Crystals of space group P3m1 that contain antimony, elastic constant C12 and Debye temperature

Table of elastic constant C12 and Debye temperature, calculated with PET-MAD-S 1.6 in UPET 0.3.1, covering 9 crystals of space group P3m1 that contain antimony. Unlike the other columns, the mean atomic mass follows from the formula alone.

```
crystal,C12 (GPa),mean atomic mass (u),elastic Debye temperature (K)
Al2BSbP2,47,41.4,474.78
Al3In3Sb4N2,44,78.4,234.03
In3SbAsP,37,95.4,228.39
Al3B3Sb5P,34,62.8,363.66
Al3In3Sb4P2,34,81.2,253.53
Al3In3Sb4As2,34,88.5,239.24
Al2InBSb4,34,83.3,263.09
AlGaIn4Sb6,32,107.2,211.43
InBSb2,26,92.3,243.06
```

There is a general tendency here for a higher mean atomic mass to go with a lower Debye temperature. Al2InBSb4 goes against this: its mean atomic mass is higher than that of Al3In3Sb4N2 (83.3 u against 78.4 u), yet its Debye temperature of 263.09 K is higher than the 234.03 K of Al3In3Sb4N2. Range of Debye temperature: from 211.43 K for AlGaIn4Sb6 up to 474.78 K for Al2BSbP2. Split by whether they contain boron: 4 crystals do, with a mean Debye temperature of 336.15 K, and the rest average 233.32 K. Replacing one element by the next one down its group does not change the Debye temperature in one direction: Al3In3Sb4N2 234.03 K, Al3In3Sb4P2 253.53 K, Al3In3Sb4As2 239.24 K.